**Density of states near the Fermi level and change in volume per atom of point defects in crystals that contain silicon**

Each of the 11 point defects in crystals that contain silicon in the table was calculated with HSE06 using the unnamed code, and the columns give their density of states near the Fermi level and change in volume per atom.

| crystal | crystal structure | defect | DOS within 0.4 eV of the Fermi level (states/eV per atom) | change in volume (%) |
|---|---|---|---|---|
| YSi2 | I4_1/amd | Ga-doped, cell of 54 atoms | 0.346 | 0.20 |
| Hf5Si3 | P6_3/mcm | 5% Zr | 0.360 | 0.18 |
| Nb5Si3 | P6_3/mcm | 10% Hf | 0.561 | 1.38 |
| CuRh2Si | Heusler | Pd-doped, cell of 32 atoms | 0.236 | 0.37 |
| ZrNi2Si2 | I4/mmm | 25% Ga | 0.442 | 2.57 |
| NiSi | P2_13 | C-doped, cell of 32 atoms | 0.198 | -1.40 |
| Y5Si3 | P6_3/mcm | As-doped, cell of 32 atoms | 0.447 | -0.30 |
| Sc2AlSi2 | P4/mbm | Tl-doped, cell of 30 atoms | 0.289 | 1.53 |
| HfSi2 | Cmcm | Sb-doped, cell of 30 atoms | 0.257 | 2.04 |
| CoSi2 | fluorite | 25% Cd | 0.418 | 13.83 |
| Hf3Si2 | P4/mbm | 8.33% Nb | 0.470 | -1.43 |

Of the crystals listed, Nb5Si3 with 10% Hf has the highest density of states near the Fermi level, 0.561 states/eV per atom, and C-doped NiSi the lowest, 0.198 states/eV per atom. If the crystals are sorted by change in volume per atom, their density of states near the Fermi level shows no clear pattern.